## Calculated band gap and lattice parameter c for crystals of space group R-3 that contain oxygen

We calculated band gap and lattice parameter c for 7 crystals of space group R-3 that contain oxygen. The method was WC and the program was Quantum ESPRESSO. The results are collected in the table below.

\begin{tabular}{lrr}
\hline
crystal & band gap (eV) & c (Å) \\
\hline
ScInO3 & 3.203 & 14.34 \\
TaNbAg2O6 & 1.400 & 13.83 \\
La2AlInO6 & 4.130 & 13.43 \\
La2ScAlO6 & 4.465 & 13.37 \\
AlInO3 & 2.561 & 14.01 \\
Li2MoGeO6 & 2.344 & 13.10 \\
Na2TaNbO6 & 2.301 & 13.62 \\
\hline
\end{tabular}

The lattice parameter c does not follow the band gap in any obvious way. Neither one rises or falls with the other across the table. The band gaps here come from WC, and such band gaps are usually smaller than measured ones.